Band gap and effective hole mass for crystals that contain yttrium

The table below lists the band gap and effective hole mass of 13 crystals that contain yttrium, calculated with r2SCAN in the unnamed plane-wave code.

| crystal | structure | band gap (eV) | hole mass (mₑ) |
|---|---|---|---|
| YSc3AlGaN6 | C2 | 1.4 | 0.502 |
| LuY3O6 | Cm | 4.7 | 0.969 |
| YTlO3 | R32 | 1.5 | 1.925 |
| YCuSeO | P4/nmm | 1.8 | 0.662 |
| YSc3InN5 | Imm2 | 1.0 | 0.462 |
| YScInN3 | Amm2 | 1.4 | 0.667 |
| YScN2 | P4/mmm | 0.4 | 0.363 |
| Lu3YNi4Sb4 | P-43m | 0.3 | 0.214 |
| YGa2N3 | P2_1/m | 1.6 | 0.850 |
| YAl6GaO12 | P1 | 4.7 | 4.260 |
| Y3ScAl4In4N12 | P3m1 | 2.0 | 0.726 |
| YAlN2 | P4/mmm | 0.9 | 0.292 |
| Y3Sc2AlN6 | C2/m | 0.7 | 0.403 |

Crystals with a larger effective hole mass mostly have a larger band gap as well. This does not hold for YTlO3 and Y3ScAl4In4N12. The effective hole mass of YTlO3 is larger (1.925 mₑ against 0.726 mₑ), while its band gap is smaller (1.5 eV against 2.0 eV). A calculated result does not mean that a crystal can be made. Some entries here exist only on paper.